**Table of density, c-axis Drude plasma energy and maximum zone-centre phonon frequency without LO shift for crystals that contain carbon**

Below are calculated density, c-axis Drude plasma energy and maximum zone-centre phonon frequency without LO shift for 10 crystals that contain carbon. The values come from r2SCAN calculations run in the unnamed plane-wave code.

```
crystal   structure  density (g/cm³)  c-axis Drude plasma energy (eV)  max. phonon at Γ, no LO shift (cm⁻¹)
ZrNbC2         R-3m              7.2                            5.919                                 681.9
TiVCN          P3m1              5.6                            3.803                                 745.1
ZrVC2          R-3m              6.3                            5.124                                 695.7
HfTaC2        P-3m1             12.8                            5.439                                 654.5
HfTiC2         R-3m              9.2                            3.827                                 716.2
HfNbC2       P4/mmm             10.4                            6.679                                 614.5
ZrNbMoC2        R3m              7.6                            3.860                                 621.0
TiTaC          P3m1              9.9                            4.579                                 628.0
Hf2WCN2        P3m1             14.1                            1.682                                 701.4
NbSiC2          R3m              4.9                            3.661                                 709.5
```

C-axis Drude plasma energy and maximum zone-centre phonon frequency without LO shift mostly move in opposite directions in this set. Compare ZrNbC2 and ZrNbMoC2: c-axis Drude plasma energy 5.919 eV and 3.860 eV, maximum zone-centre phonon frequency without LO shift 681.9 cm⁻¹ and 621.0 cm⁻¹. Despite the higher c-axis Drude plasma energy, ZrNbC2 has the higher maximum zone-centre phonon frequency without LO shift. TiVCN and Hf2WCN2 also depart from the trend. The c-axis Drude plasma energy of TiVCN is higher, 3.803 eV compared with 1.682 eV, but its maximum zone-centre phonon frequency without LO shift of 745.1 cm⁻¹ is higher than the 701.4 cm⁻¹ of Hf2WCN2. HfNbC2 marks the upper end of the c-axis Drude plasma energy range with 6.679 eV, and Hf2WCN2 the lower end with 1.682 eV.